# Computed formation energy and density of states near the Fermi level for crystals that contain niobium

For 9 crystals that contain niobium, we calculated the formation energy and density of states near the Fermi level with revPBE, using the unnamed code, and the results are collected in the table below. The column for mean atomic mass is derived from each formula and does not depend on the calculations.

```
crystal	structure	mean atomic mass (u)	formation energy (eV/atom)	DOS within 0.2 eV of the Fermi level (states/eV per atom)
NbAl2Pt	I-4m2	85.5	-0.53	0.794
HfNb2Si6	C222	59.2	-0.52	0.236
Nb2VSi6	C222	45.0	-0.49	0.451
NbAl2Ir	I-4m2	84.8	-0.48	0.652
Nb2CrSi6	C222	45.1	-0.41	0.423
NbAl2Ni	I-4m2	51.4	-0.27	0.884
NbAl2Co	I-4m2	51.5	-0.22	0.799
NbCrC2	P4/mmm	42.2	-0.18	0.534
NbWMo	P3m1	124.2	-0.07	0.498
```

The density of states near the Fermi level ranges from 0.236 states/eV per atom for HfNb2Si6 up to 0.884 states/eV per atom for NbAl2Ni. No clear connection between the formation energy and the density of states near the Fermi level emerges from these values. The mean density of states near the Fermi level is 0.782 states/eV per atom among the 4 crystals that contain aluminium and 0.428 states/eV per atom among the rest.